## Crystals of space group Pm: minimum direct gap and volume per atom

The values of minimum direct gap and volume per atom shown here for 14 crystals of space group Pm were obtained from calculations with r2SCAN, run in the unnamed plane-wave code. The mean atomic mass is not a result of the calculations, but follows directly from the chemical formula.

| crystal | mean atomic mass (u) | minimum direct gap (eV) | volume per atom (Å³) |
|---|---|---|---|
| PdPt3TeS3 | 114.43 | 0.166 | 20.58 |
| LaScBr4Cl2 | 71.80 | 2.792 | 31.84 |
| Mg4Te3Se | 69.87 | 2.706 | 31.78 |
| AlGa7As8 | 69.65 | 1.071 | 22.77 |
| Ga2AsP | 61.34 | 1.521 | 21.46 |
| Zr2BiAs3S12 | 55.61 | 1.031 | 29.39 |
| GaIn2BP4 | 54.26 | 0.496 | 20.54 |
| Zn3CdSO3 | 48.58 | 0.687 | 14.87 |
| TaNbSb2O10 | 48.38 | 2.747 | 13.70 |
| Li4Cd2GeSnS8 | 43.77 | 2.612 | 22.07 |
| Ba2SrTi3O9 | 43.32 | 2.985 | 12.65 |
| Zr2HfSiO8 | 43.08 | 3.377 | 11.51 |
| Ga3AlN4 | 36.52 | 2.886 | 11.13 |
| Mg4ZnCdO6 | 30.92 | 3.193 | 10.04 |

- The largest volume per atom in the table belongs to LaScBr4Cl2 (31.84 Å³), the smallest to Mg4ZnCdO6 (10.04 Å³).
- Crystals with a higher mean atomic mass tend to have a larger volume per atom as well, though not in every case.
- The tendency does not hold for PdPt3TeS3 and Zr2BiAs3S12. Although the mean atomic mass of PdPt3TeS3 is higher (114.43 u compared with 55.61 u), its volume per atom of 20.58 Å³ is smaller than the 29.39 Å³ of Zr2BiAs3S12.
- Although the mean atomic mass of Mg4Te3Se (69.87 u) is close to that of AlGa7As8 (69.65 u), the two differ noticeably in volume per atom, with 31.78 Å³ against 22.77 Å³.
- Among the 5 crystals that contain oxygen, the volume per atom averages 12.55 Å³. For the remaining crystals, the average is 23.51 Å³.

Calculations of this kind do not show whether all of these crystals can be made, and some of them exist only on paper.